Table of Debye temperature and volume per atom for crystals of three elements

Below are 11 crystals of three elements with their Debye temperature and volume per atom, each calculated with PET-OMAD-S+D3(BJ) using UPET 0.3.1.

| crystal | structure | elastic Debye temperature (K) | volume per atom (Å³) |
|---|---|---|---|
| ZnCd2Te3 | Imm2 | 175.22 | 30.83 |
| Cd2SeS | P-4m2 | 182.90 | 25.59 |
| Zn4Te3Se | Pmm2 | 230.07 | 25.57 |
| Al3In2As5 | Imm2 | 290.33 | 24.11 |
| MgZn5Se6 | Pmm2 | 259.96 | 22.23 |
| Ta3SbO10 | Pm | 420.60 | 13.67 |
| SrSnO3 | cubic perovskite | 540.86 | 13.12 |
| NaTaO3 | P4/mbm | 573.94 | 11.66 |
| YSc6N7 | R-3m | 862.50 | 11.29 |
| HfSi7C8 | Pm | 786.19 | 10.80 |
| Sc3AlN4 | Pm-3m | 955.29 | 10.31 |

The volume per atom is largest for ZnCd2Te3 (30.83 Å³) and smallest for Sc3AlN4 (10.31 Å³). Crystals with a larger volume per atom mostly have a lower Debye temperature. Compare Al3In2As5 and MgZn5Se6: the volume per atom is 24.11 Å³ against 22.23 Å³, the Debye temperature 290.33 K against 259.96 K, so Al3In2As5 combines a larger volume per atom with a Debye temperature that is higher.